Below are 10 crystals of space group P3m1 that contain sulfur. The formation energy, minimum optical phonon frequency, maximum zone-centre phonon frequency without LO shift and lattice parameter a in the table come from r2SCAN calculations run in the unnamed code.

```
crystal,formation energy (eV/atom),min. optical phonon at Γ (cm⁻¹),"max. phonon at Γ, no LO shift (cm⁻¹)",a (Å)
Hg4TeSe2S,-0.21,15,247.32,4.393
ZnHgSeS,-0.55,15,313.74,4.064
Hg4SeS3,-0.23,18,273.99,4.235
Hg4Se3S,-0.24,18,244.15,4.325
Cd6Te3Se2S,-0.64,19,273.00,4.459
Zn2Hg2SeS3,-0.55,21,325.57,4.005
Cd4TeSe2S,-0.70,24,271.76,4.368
Cd3Te2S,-0.61,26,261.99,4.476
Zn4TeSe2S,-0.77,39,315.62,4.034
MgCdSeS,-1.16,59,306.54,4.193
```

The series Zn4TeSe2S 39 cm⁻¹, Cd4TeSe2S 24 cm⁻¹, Hg4TeSe2S 15 cm⁻¹ changes one element down a group, and the minimum optical phonon frequency decreases at every step. The minimum optical phonon frequency and the formation energy tend to move in opposite directions in this table. The trend breaks for Hg4SeS3 and ZnHgSeS. Although Hg4SeS3 has the higher minimum optical phonon frequency of the two (18 cm⁻¹ and 15 cm⁻¹), its formation energy is higher, at -0.23 eV/atom against -0.55 eV/atom. For the 5 crystals that contain mercury, the mean minimum optical phonon frequency comes to 17 cm⁻¹, compared with 33 cm⁻¹ for all other entries.